Computed electron affinity, ionisation energy and minimum direct gap of single layers

Calculated with PW91 in GPAW 26.7.0, the electron affinity, ionisation energy and minimum direct gap of 19 single layers are collected in the table below. Relaxation of the structures had been done with PBE in advance.

```
crystal,electron affinity (eV),ionisation energy (eV),minimum direct gap (eV)
Nb2InBiSe4S4,5.367,5.754,0.386
InBiTe2Se,4.976,5.409,0.444
GeBiSbS4,4.967,5.974,1.181
PtSnS4,4.949,6.189,1.724
GeBiSbSe4,4.830,5.618,1.027
BiSbTe2Se,4.575,5.271,1.050
Sb2Se3,4.513,5.272,0.878
GaInS2,4.413,6.214,1.897
Sb2S3,4.356,5.559,1.369
Ge2IN,4.305,5.208,1.030
GeBiSbTe4,4.238,5.125,0.982
GeSb2Te4,4.205,5.009,0.535
Ge2BrN,4.179,4.917,1.159
MgCdCl4,3.921,8.024,4.117
GaInTe2,3.829,5.103,1.335
MgZnCl4,3.549,8.018,4.540
GeO,3.235,5.250,2.015
SnO,2.139,5.188,3.062
PbO,1.844,4.347,2.503
```

The largest minimum direct gap in the table belongs to MgZnCl4 (4.540 eV), the smallest to Nb2InBiSe4S4 (0.386 eV). The table shows a tendency for a larger electron affinity to go along with a smaller minimum direct gap. Against the tendency, PtSnS4 has a larger electron affinity than GeSb2Te4 (4.949 eV against 4.205 eV) and still a minimum direct gap that is larger, 1.724 eV against 0.535 eV. The 5 crystals that contain selenium have a mean minimum direct gap of 0.757 eV, the others one of 1.961 eV.